# On the surface energy relative to the bulk and H2, electron affinity, ionisation energy and minimum direct gap of films that contain silicon

In this section we turn to 8 films that contain silicon, whose surface energy relative to the bulk and H2, electron affinity, ionisation energy and minimum direct gap were calculated with LDA using CP2K 2026.2 and are set out in the table below.

| crystal | crystal structure | film | surface energy against bulk and H2 (J/m²) | electron affinity (eV) | ionisation energy (eV) | minimum direct gap (eV) |
|---|---|---|---|---|---|---|
| SiGe4(100) | C2/m | 11.4 Å, H-capped | 0.18 | 3.35 | 4.4 | 1.2 |
| SiGe2Sn(110) | I-42d | 8.4 Å, H-capped | 0.17 | 3.20 | 4.4 | 1.2 |
| SiGe5(100) | I-4m2 | 4.0 Å, H-capped | 0.12 | 2.53 | 4.6 | 2.1 |
| Si2Ge3Sn(010) | Imm2 | 6.0 Å, H-capped | 0.08 | 3.05 | 4.1 | 1.2 |
| Si3Ge(100) | Fmm2 | 7.8 Å, H-capped | 0.06 | 3.39 | 4.7 | 1.4 |
| SiGe(110) | zinc blende | 7.9 Å, H-capped | 0.06 | 3.16 | 4.4 | 1.2 |
| Si3Sn(100) | Pmma | 8.0 Å, H-capped | -0.04 | 3.82 | 4.5 | 0.7 |
| SiC(10-10) | wurtzite | 13.4 Å, H-capped | -0.27 | 2.36 | 4.9 | 3.0 |

Of the crystals listed, SiC(10-10) has the largest minimum direct gap, 3.0 eV, and Si3Sn(100) the smallest, at 0.7 eV. A tendency can be seen between the two properties, in that a larger electron affinity usually comes with a smaller minimum direct gap. The tendency does not hold everywhere. Compared with Si2Ge3Sn(010), Si3Ge(100) has the larger electron affinity (3.39 eV against 3.05 eV) but a minimum direct gap that is larger, 1.4 eV against 1.2 eV.